Films with (110) faces: minimum direct gap, electron affinity and ionisation energy

Below are 12 films with (110) faces. Their minimum direct gap, electron affinity and ionisation energy come from calculations with PBEsol in Quantum ESPRESSO.

```
crystal        crystal structure                     film  minimum direct gap (eV)  electron affinity (eV)  ionisation energy (eV)
BaTe(110)                      –  10 Å, Ba at the surface                      1.7                     2.6                    4.05
NaBr(110)              rock salt                   12.6 Å                      3.6                     2.3                    5.98
CaSe(110)              rock salt                    8.4 Å                      2.2                     2.5                    4.48
Si(110)                     Ia-3          7.0 Å, H-capped                      1.0                     3.7                    4.66
BeTe(110)            zinc blende                    9.9 Å                      2.1                     3.9                    5.28
Rb2Tl3I5(110)                  –  15 Å, Rb at the surface                      2.2                     3.0                    4.73
SiSn(110)            zinc blende          8.5 Å, H-capped                      1.2                     3.4                    4.56
In2Si2O7(110)               C2/m                   10.4 Å                      2.5                     5.0                    7.32
NbBO4(110)              I4_1/amd                    4.4 Å                      2.6                     5.3                    7.84
SiC(110)             zinc blende          9.2 Å, H-capped                      1.9                     3.2                    5.10
LaH3(110)                  Fm-3m                    7.8 Å                      0.9                     1.9                    2.76
GaAs(110)                      –  10 Å, As at the surface                      1.0                     4.3                    4.96
```

The electron affinity is largest for NbBO4(110), at 5.3 eV. It is smallest for LaH3(110), at 1.9 eV. The ionisation energy and the electron affinity tend to rise together. A crystal with a higher ionisation energy usually has a larger electron affinity too. NaBr(110) does not fit the trend when compared with Si(110). It has the higher ionisation energy of the two (5.98 eV and 4.66 eV). However, its electron affinity is smaller (2.3 eV and 3.7 eV).